**Minimum direct gaps across crystals of four elements, computed values**

This report covers 10 crystals of four elements. Their minimum direct gaps were obtained from r2SCANh calculations carried out with VASP. We did not relax the structures with the same method. They had been relaxed with HSE06 before these calculations. The mean atomic mass is not a calculated property here. It is taken straight from the composition given by the formula.

| crystal | mean atomic mass (u) | minimum direct gap (eV) |
|---|---|---|
| AlGaAg2Te4 (Pc) | 102.9 | 1.6 |
| MgSnBiP (I2_12_12_1) | 95.7 | 0.7 |
| AlGaCu2Te4 (Pc) | 91.8 | 1.5 |
| Ga2CuAgSe4 (I-4) | 78.3 | 1.2 |
| Ga3CuP2Te2 (P-4m2) | 73.7 | 1.1 |
| CuAg5As2S8 (C2) | 63.1 | 1.4 |
| Ba2HfTiO6 (P4/mmm) | 59.7 | 3.2 |
| Zn2InCuS4 (I-42m) | 54.7 | 1.9 |
| La2ScInO6 (P2_1/c) | 53.4 | 5.2 |
| Sr2HfTiO6 (P4/mmm) | 49.8 | 3.5 |

La2ScInO6 has the largest minimum direct gap in the table, at 5.2 eV, and MgSnBiP has the smallest minimum direct gap, at 0.7 eV. Crystals with a higher mean atomic mass tend to have a smaller minimum direct gap, though this is not a strict rule. An example that breaks the trend is AlGaAg2Te4, which has a higher mean atomic mass than Ga3CuP2Te2 (102.9 u and 73.7 u) but a minimum direct gap that is larger (1.6 eV and 1.1 eV). If we split the table into the 3 crystals that contain oxygen and the rest, the mean minimum direct gap comes out at 4.0 eV and 1.3 eV respectively.

Not all of these crystals need be possible to make. Calculations like these cannot settle that, and some of the structures exist only on paper.